The layer spacing and effective hole mass of sheets that contain sulfur from calculation

We start with 8 sheets that contain sulfur. Their layer spacing and effective hole mass were calculated with PBE+D3(BJ) in VASP, and the table shows the results.

```
crystal        form  layer spacing (Å)  hole mass (mₑ)
InS        3 layers               8.08           3.473
In4TeSeS2  2 layers               8.45           2.382
SnS2       5 layers               5.84           1.880
Mo3Se2S4   2 layers               6.19           1.011
Mo2Se3S    3 layers               6.28           0.952
WMoS4      2 layers               6.07           0.940
HfS2       3 layers               5.78           0.278
ZrHf2S6    2 layers               5.77           0.263
```

Of all the crystals in the table, In4TeSeS2 has the largest layer spacing, at 8.45 Å, and ZrHf2S6 the smallest layer spacing, at 5.77 Å. If you sort the table by layer spacing, you will find that a larger layer spacing generally means a larger effective hole mass.

Look at Mo2Se3S and SnS2 to see that the rule is not strict: Mo2Se3S has a larger layer spacing (6.28 Å against 5.84 Å), but a smaller effective hole mass (0.952 mₑ against 1.880 mₑ). SnS2 and HfS2 have nearly the same layer spacing, 5.84 Å and 5.78 Å, but clearly different values of effective hole mass: 1.880 mₑ and 0.278 mₑ.